### Calculated values of mean nearest-neighbour distance and surface energy for films with (10-10) faces

Using MACE 0.3.16, we computed the mean nearest-neighbour distance and surface energy of 12 films with (10-10) faces at the MACE-MPA-0 level. The results are listed in the table.

| crystal | crystal structure | film | mean nearest-neighbour distance (Å) | surface energy (J/m²) |
|---|---|---|---|---|
| HfTi2CN2(10-10) | P-3m1 | 5.3 Å | 2.0023 | 3.0 |
| NbMo2(10-10) | P-3m1 | 3.9 Å | 2.4670 | 2.7 |
| Hf2CO(10-10) | R-3m | 3.7 Å | 2.1046 | 2.3 |
| NbN(10-10) | NiAs type | 5.1 Å | 2.1426 | 1.8 |
| CoCu(10-10) | P-3m1 | 8.6 Å | 2.4545 | 1.8 |
| Ni6Ge2P(10-10) | P-62m | 5.3 Å | 2.2940 | 1.6 |
| ZnO(10-10) | wurtzite | 8.4 Å | 1.9359 | 0.9 |
| ZrO(10-10) | P-62m | 12.1 Å | 2.2265 | 0.8 |
| NiBi(10-10) | NiAs type | 3.6 Å | 2.6649 | 0.7 |
| PdSb(10-10) | NiAs type | 7.2 Å | 2.7040 | 0.6 |
| CdS(10-10) | wurtzite | 14.6 Å | 2.5333 | 0.3 |
| MgTe(10-10) | wurtzite | 4.0 Å | 2.7358 | 0.3 |

The mean nearest-neighbour distance and the surface energy are inversely correlated: where the mean nearest-neighbour distance is larger, the surface energy is usually lower. For NbMo2(10-10) and ZnO(10-10) the trend is reversed: NbMo2(10-10) has the larger mean nearest-neighbour distance of the two (2.4670 Å against 1.9359 Å), while its surface energy is higher (2.7 J/m² against 0.9 J/m²).